This table covers 8 point defects in crystals that contain mercury. Their distance to the site's neighbours, change in volume per atom and density of states near the Fermi level were obtained from calculations with PBEsol in VASP.

| crystal | crystal structure | defect | mean distance to neighbours (Å) | change in volume (%) | DOS within 0.4 eV of the Fermi level (states/eV per atom) |
|---|---|---|---|---|---|
| Rb2Hg7 | P-3m1 | 25% Ba | 3.8279 | -1.491 | 0.42 |
| CaHg | CsCl type | Ga-doped, cell of 32 atoms | 3.1963 | -0.413 | 0.59 |
| In2Hg | I4/mmm | 5.56% Cd | 3.2841 | -0.277 | 0.39 |
| Na2HgSn | F-43m | Al-doped, cell of 32 atoms | 3.0896 | -0.022 | 0.24 |
| Mg2Hg | Pnma | Al-doped, cell of 24 atoms | 2.9888 | 0.041 | 0.35 |
| LaZnHg2 | Heusler | Sn-doped, cell of 32 atoms | 3.2022 | 1.159 | 0.43 |
| Mg2ZnHgO4 | Pmmm | 12.5% Sb, +1% biaxial strain in the (100) plane | 2.3681 | 2.965 | 0.04 |
| TaHg3 | Cu3Au type | 16.7% Pb | 3.0556 | 3.686 | 0.53 |

The change in volume per atom is largest for TaHg3 with 16.7% Pb, with 3.686 %, and smallest for Rb2Hg7 with 25% Ba, with -1.491 %. Crystals with a larger change in volume per atom generally have a smaller distance to the site's neighbours. One departure from the trend concerns Sn-doped LaZnHg2 and Al-doped Na2HgSn. The change in volume per atom is 1.159 % for Sn-doped LaZnHg2 and -0.022 % for Al-doped Na2HgSn, while the distance to the site's neighbours is 3.2022 Å and 3.0896 Å respectively, so the distance to the site's neighbours of Sn-doped LaZnHg2 is larger.